**Calculated density and formation energy for crystals of space group C2/m**

In this exercise we look at 17 crystals of space group C2/m. For each one, the density and formation energy were calculated with PET-MAD-S 1.6, using UPET 0.3.1.

```json
[
  {"crystal": "Ir2B3", "density (g/cm³)": 13.7, "formation energy (eV/atom)": -0.08},
  {"crystal": "Hf6CN5", "density (g/cm³)": 13.5, "formation energy (eV/atom)": -1.81},
  {"crystal": "ZrHf5N6", "density (g/cm³)": 12.6, "formation energy (eV/atom)": -1.92},
  {"crystal": "ZrHf3N4", "density (g/cm³)": 12.0, "formation energy (eV/atom)": -1.93},
  {"crystal": "Cu5Pd", "density (g/cm³)": 9.6, "formation energy (eV/atom)": -0.04},
  {"crystal": "W5S8", "density (g/cm³)": 8.7, "formation energy (eV/atom)": -0.69},
  {"crystal": "Rh3Te4", "density (g/cm³)": 8.7, "formation energy (eV/atom)": -0.44},
  {"crystal": "NbAs2", "density (g/cm³)": 7.3, "formation energy (eV/atom)": -0.61},
  {"crystal": "Zn3Sn2Te5", "density (g/cm³)": 6.6, "formation energy (eV/atom)": -0.24},
  {"crystal": "NaAg4Br5", "density (g/cm³)": 5.8, "formation energy (eV/atom)": -0.81},
  {"crystal": "ScGaN2", "density (g/cm³)": 5.7, "formation energy (eV/atom)": -1.18},
  {"crystal": "Sc2GaN3", "density (g/cm³)": 5.2, "formation energy (eV/atom)": -1.51},
  {"crystal": "InCdS2Br", "density (g/cm³)": 5.1, "formation energy (eV/atom)": -0.88},
  {"crystal": "Sc4AlInN6", "density (g/cm³)": 5.1, "formation energy (eV/atom)": -1.66},
  {"crystal": "ScAlN2", "density (g/cm³)": 4.2, "formation energy (eV/atom)": -1.75},
  {"crystal": "Al3Cu", "density (g/cm³)": 4.1, "formation energy (eV/atom)": -0.06},
  {"crystal": "Mg4ZnS5", "density (g/cm³)": 3.1, "formation energy (eV/atom)": -1.50}
]
```

If we sort by density, Ir2B3 comes out on top with 13.7 g/cm³ and Mg4ZnS5 ends up last with 3.1 g/cm³. Plotting density against formation energy for this table would show a scatter without a clear trend. Among the crystals, 3 contain hafnium. Their density averages 12.7 g/cm³, and that of the other crystals averages 6.6 g/cm³.